The band gaps of crystals of space group Amm2

In this table you will find 7 crystals of space group Amm2. I computed their band gaps with r2SCAN+D3(BJ), running VASP 6.6.1. These values rest on structures that had already been relaxed, using PBE+D3(BJ) rather than the present method. The mean atomic mass is taken from the formula, so it is not a calculated result like the rest of the table.

| crystal | band gap (eV) | mean atomic mass (u) |
|---|---|---|
| GaB5P2N4 | 0.455 | 20 |
| Al3B3Sb2N4 | 0.000 | 34 |
| Al2B4P3N3 | 0.685 | 19 |
| AlB5P2N4 | 0.577 | 17 |
| AlBN2 | 2.677 | 16 |
| InB5P2N4 | 0.000 | 24 |
| Al3In3P2N4 | 0.000 | 45 |

On the whole, crystals with a higher mean atomic mass have a smaller band gap, though the rule is not strict. Not every pair fits. For Al2B4P3N3 and AlB5P2N4 the mean atomic mass is 19 u and 17 u, the band gap 0.685 eV and 0.577 eV, so Al2B4P3N3 has the larger band gap in spite of its higher mean atomic mass. The band gap drops steadily along AlB5P2N4 0.577 eV, GaB5P2N4 0.455 eV, InB5P2N4 0.000 eV, as the changing element moves down its group.